### Volume per atom and band gap, computed for crystals of 5 elements

We calculated volume per atom and band gap for 8 crystals of 5 elements with r2SCAN, using GPAW, and put the results in the table below.

| crystal | volume per atom (Å³) | band gap (eV) |
|---|---|---|
| Al5Ni2CuPtIr (Cm) | 14.06 | 0.000 |
| NaNbSnBiO6 (F-43m) | 14.22 | 0.000 |
| Ti2TaPd3SiGe2 (Pm) | 15.42 | 0.000 |
| TaWMo2As2P2 (Pmm2) | 15.62 | 0.000 |
| ZrHfTi2Si6Ge2 (C2) | 15.65 | 0.000 |
| CdCu2SnTeSe3 (Cm) | 25.92 | 0.000 |
| CsRbPdIBr5 (Imm2) | 34.88 | 0.457 |
| CsSnIBrCl (Pmmm) | 40.92 | 0.465 |

There's a general trend here: the larger the band gap, the larger the volume per atom, more or less. Of all the crystals listed, CsSnIBrCl comes out with the largest volume per atom, 40.92 Å³, while Al5Ni2CuPtIr has the smallest, 14.06 Å³.